# The volume per atom and density of crystals of space group I-4m2 compared

For this exercise we take 14 crystals of space group I-4m2 and tabulate their volume per atom and density, values that were calculated with PET-OMat-S using UPET. The mean atomic mass is simply obtained from the formula of each crystal, not from the calculations.

| crystal | mean atomic mass (u) | volume per atom (Å³) | density (g/cm³) |
|---|---|---|---|
| InPtSn | 142.9 | 22.80 | 10.406 |
| SnSb | 120.2 | 29.17 | 6.843 |
| GaSn | 94.2 | 23.87 | 6.553 |
| ScGeSbTe2Se2 | 93.2 | 28.60 | 5.413 |
| Cd2HgS3 | 86.9 | 26.42 | 5.465 |
| Ga3Sb2P | 80.6 | 26.76 | 5.002 |
| LaMnFeGe2 | 79.0 | 18.13 | 7.234 |
| CaCoPdAs2 | 71.1 | 18.15 | 6.500 |
| Si4Ge5Pb | 68.3 | 23.89 | 4.745 |
| LaTa2AgO7 | 65.5 | 15.11 | 7.201 |
| CaFeCoAs2 | 60.9 | 16.71 | 6.055 |
| Ga3SbN2 | 59.8 | 16.79 | 5.915 |
| Al2InSb5N8 | 55.6 | 16.10 | 5.734 |
| ZnCdNi4O8 | 38.6 | 10.89 | 5.888 |

If we order the crystals by volume per atom, the mean atomic mass mostly increases along the list, so a larger volume per atom tends to come with a higher mean atomic mass. One exception is Ga3Sb2P compared with InPtSn. Its volume per atom of 26.76 Å³ exceeds the 22.80 Å³ of InPtSn, while its mean atomic mass of 80.6 u is lower than the 142.9 u of InPtSn. The volume per atom ranges from 10.89 Å³ for ZnCdNi4O8 up to 29.17 Å³ for SnSb.